This table covers 8 films that contain aluminium. It shows density of states near the Fermi level and work function. Each value is a BLYP result from SIESTA 5.4.2. Structure relaxation was done separately, with PBEsol.

| crystal | crystal structure | film | DOS within 0.2 eV of the Fermi level (states/eV per atom) | work function (eV) |
|---|---|---|---|---|
| Al2CuRu(110) | P4/mmm | 4.3 Å | 0.604 | 4.13 |
| Al6Ni5Pd(001) | C2/m | 18.4 Å | 0.437 | 4.08 |
| AlPd(110) | – | 10 Å, Al at the surface | 0.423 | 3.98 |
| Al4Ni3(001) | C2/m | 9.1 Å | 0.537 | 3.77 |
| MgAl2Cu(001) | Cmcm | 10.6 Å | 0.466 | 3.63 |
| Al2Ag3(0001) | – | 12 Å, Al at the surface | 0.331 | 3.54 |
| MgAl2(10-11) | P-3m1 | 10.1 Å | 0.451 | 3.01 |
| Sc2ZnAl(110) | Heusler | 4.7 Å | 1.270 | 2.48 |

Density of states near the Fermi level and work function do not follow each other in any clear way in this set. At the top of the range is Al2CuRu(110), with the largest work function: 4.13 eV. At the bottom is Sc2ZnAl(110), with 2.48 eV.